Computed maximum gap near the Fermi level and maximum atomic spin moment of aluminium-doped crystals that contain oxygen

The table lists maximum gap near the Fermi level and maximum atomic spin moment for 17 aluminium-doped crystals that contain oxygen. All values were calculated with PBEsol in VASP 6.6.1.

```json
[
  {"crystal": "SiCO4", "crystal structure": "P1", "defect": "Al-doped, cell of 24 atoms", "max. gap near the Fermi level (eV)": 6.0, "max. spin moment of an atom (μB)": 0.1},
  {"crystal": "Si3CO8", "crystal structure": "C2", "defect": "Al-doped, cell of 48 atoms", "max. gap near the Fermi level (eV)": 5.7, "max. spin moment of an atom (μB)": 0.2},
  {"crystal": "SiO2", "crystal structure": "P6_322", "defect": "Al-doped, cell of 36 atoms", "max. gap near the Fermi level (eV)": 5.4, "max. spin moment of an atom (μB)": 0.1},
  {"crystal": "Mg2SiO4", "crystal structure": "spinel", "defect": "Al-doped, cell of 28 atoms", "max. gap near the Fermi level (eV)": 4.8, "max. spin moment of an atom (μB)": 0.1},
  {"crystal": "HfSiO4", "crystal structure": "P2_1", "defect": "Al-doped, cell of 24 atoms", "max. gap near the Fermi level (eV)": 4.6, "max. spin moment of an atom (μB)": 0.1},
  {"crystal": "LuScSi2O7", "crystal structure": "C2", "defect": "Al-doped, cell of 44 atoms", "max. gap near the Fermi level (eV)": 4.6, "max. spin moment of an atom (μB)": 0.3},
  {"crystal": "CaMgC2O6", "crystal structure": "R-3", "defect": "Al-doped, cell of 40 atoms", "max. gap near the Fermi level (eV)": 4.4, "max. spin moment of an atom (μB)": 0.2},
  {"crystal": "Hf2GeO6", "crystal structure": "C222", "defect": "Al-doped, cell of 36 atoms", "max. gap near the Fermi level (eV)": 4.2, "max. spin moment of an atom (μB)": 0.2},
  {"crystal": "SiGeO4", "crystal structure": "C2", "defect": "Al-doped, cell of 36 atoms", "max. gap near the Fermi level (eV)": 3.8, "max. spin moment of an atom (μB)": 0.2},
  {"crystal": "SiGe3O8", "crystal structure": "C2", "defect": "Al-doped, cell of 24 atoms", "max. gap near the Fermi level (eV)": 3.8, "max. spin moment of an atom (μB)": 0.2},
  {"crystal": "LiInSi2O6", "crystal structure": "C2/c", "defect": "Al-doped, cell of 40 atoms", "max. gap near the Fermi level (eV)": 3.6, "max. spin moment of an atom (μB)": 0.3},
  {"crystal": "TiO2", "crystal structure": "P6_222", "defect": "Al-doped, cell of 27 atoms", "max. gap near the Fermi level (eV)": 3.4, "max. spin moment of an atom (μB)": 0.1},
  {"crystal": "LiTaO3", "crystal structure": "R3c", "defect": "Al-doped, cell of 40 atoms", "max. gap near the Fermi level (eV)": 3.2, "max. spin moment of an atom (μB)": 0.4},
  {"crystal": "In2SiGeO7", "crystal structure": "Cm", "defect": "Al-doped, cell of 44 atoms", "max. gap near the Fermi level (eV)": 2.1, "max. spin moment of an atom (μB)": 0.3},
  {"crystal": "MnSi2O5", "crystal structure": "C2/c", "defect": "Al-doped, cell of 32 atoms", "max. gap near the Fermi level (eV)": 1.4, "max. spin moment of an atom (μB)": 4.4},
  {"crystal": "MnH4Cl2O2", "crystal structure": "C2/m", "defect": "Al-doped, cell of 36 atoms", "max. gap near the Fermi level (eV)": 1.0, "max. spin moment of an atom (μB)": 4.2},
  {"crystal": "Ni2SiO4", "crystal structure": "spinel", "defect": "Al-doped, cell of 28 atoms", "max. gap near the Fermi level (eV)": 0.5, "max. spin moment of an atom (μB)": 1.5}
]
```

For the maximum gap near the Fermi level, Al-doped Ni2SiO4 marks the low end of the table and Al-doped SiCO4 the high end. Sorting by the maximum gap near the Fermi level roughly sorts the crystals by the maximum atomic spin moment in reverse.

Al-doped LuScSi2O7 and Al-doped TiO2 go against the tendency. The maximum gap near the Fermi level is larger for Al-doped LuScSi2O7, at 4.6 eV against 3.4 eV. Its maximum atomic spin moment is still larger, at 0.3 μB against 0.1 μB. For the 3 crystals that contain carbon, the mean maximum gap near the Fermi level is 5.4 eV. For the rest it is 3.3 eV.